Each row of the table is one of 10 silicon vacancies in crystals that contain silicon. The columns give the outward shift of the neighbours, maximum shift of a host atom, defect formation energy and density of states near the Fermi level from r2SCAN calculations. VASP was used for all of them.

```
crystal     crystal structure                                                      defect  mean outward shift of neighbours (Å)  max. shift of a host atom (Å)  defect formation energy (eV)  DOS within 0.4 eV of the Fermi level (states/eV per atom)
NiSi2                fluorite                                Si vacancy, cell of 23 atoms                                 0.050                           0.06                         0.591                                                      0.232
Cr6InSi                  Pm-3                                Si vacancy, cell of 31 atoms                                −0.079                           0.08                         4.044                                                      0.722
YRu2Si2                I4/mmm                                Si vacancy, cell of 24 atoms                                −0.075                           0.09                         4.870                                                      0.619
W3Mo2Si10                C2/m   Si vacancy (next to 1 Mo, 5 Si and 4 W), cell of 29 atoms                                −0.019                           0.13                         2.894                                                      0.323
PdPt3Si3Ge                 Pm  Si vacancy (next to 2 Pd, 4 Pt and 2 Si), cell of 31 atoms                                 0.019                           0.14                         0.892                                                      0.227
TiPt7Si8                   Pm                  Si vacancy (site 2 of 8), cell of 31 atoms                                 0.008                           0.14                         0.921                                                      0.316
Hf2PtIrSi2             Pmc2_1                  Si vacancy (site 2 of 2), cell of 23 atoms                                −0.084                           0.22                         2.852                                                      0.449
NbSi2C3                  P3m1                  Si vacancy (site 2 of 2), cell of 23 atoms                                 0.197                           0.22                         5.037                                                      0.240
Ir2RuSi6                P-3m1  Si vacancy (next to 1 Ir, 3 Ru and 6 Si), cell of 35 atoms                                −0.024                           0.23                         0.910                                                      0.399
Si4Ge3C                   R3m                  Si vacancy (site 2 of 4), cell of 31 atoms                                 0.259                           0.50                         1.363                                                      0.170
```

The range of the outward shift of the neighbours runs from −0.084 Å for the Si vacancy in Hf2PtIrSi2 to 0.259 Å for the Si vacancy in Si4Ge3C. The density of states near the Fermi level and the outward shift of the neighbours tend to move in opposite directions. A higher density of states near the Fermi level mostly comes with a smaller outward shift of the neighbours. One exception is the Si vacancy in NbSi2C3 against the Si vacancy in PdPt3Si3Ge. The Si vacancy in NbSi2C3 has the higher density of states near the Fermi level (0.240 states/eV per atom against 0.227 states/eV per atom). Yet its outward shift of the neighbours is larger: 0.197 Å against 0.019 Å.

Two conventions apply. The defects are neutral. Their energies refer to exchange of atoms with the pure elements.